Effective hole mass and formation energy across crystals of space group Imm2

The table lists effective hole mass and formation energy for 6 crystals of space group Imm2. We compute every value with PBE, running ABINIT.

```
crystal     hole mass (mₑ)  formation energy (eV/atom)
AlGaInP3              0.23                      -0.412
AlGa4P5               0.23                      -0.471
MgZnPbS3              0.33                      -0.738
Sc2AlIn2N5            0.49                      -0.780
MgZnCdO3              0.59                      -1.646
SiGeSn2O8             1.46                      -1.737
```

The table shows a clear tendency. Crystals whose effective hole mass is larger mostly have a formation energy that is lower. The formation energy runs from -1.737 eV/atom for SiGeSn2O8 up to -0.412 eV/atom for AlGaInP3.